We calculated the surface energy, density of states near the Fermi level, band gap and work function of 7 films that contain yttrium at the PBE level with Quantum ESPRESSO 7.5. The values are listed in the table below.

```
crystal	crystal structure	film	surface energy (J/m²)	DOS within 0.2 eV of the Fermi level (states/eV per atom)	band gap (eV)	work function (eV)
LaY(10-10)	NiAs type	6.4 Å	0.817	1.737	0.000	3.084
YNbSi4(010)	Amm2	7.3 Å	1.493	0.587	0.000	4.377
YCo2B2(101)	I4/mmm	10.0 Å	2.471	0.489	0.000	4.815
YB4(100)	P4/mbm	10.6 Å	2.470	0.239	0.000	3.729
YSi(100)	Cmcm	8.6 Å	1.609	0.873	0.000	3.689
YB12(001)	Fm-3m	11.2 Å	3.650	0.173	0.000	5.253
YPdGe(110)	half-Heusler	4.5 Å	1.039	0.911	0.000	3.149
```

YB12(001) shows the highest surface energy of all entries, 3.650 J/m². At the other end of the range lies LaY(10-10), with 0.817 J/m². Crystals with a higher surface energy generally have a lower density of states near the Fermi level, although the trend is not without exceptions. YCo2B2(101) and YB4(100) provide a counterexample. The surface energy of YCo2B2(101) is higher (2.471 J/m² against 2.470 J/m²), but the density of states near the Fermi level of YCo2B2(101) is higher (0.489 states/eV per atom against 0.239 states/eV per atom).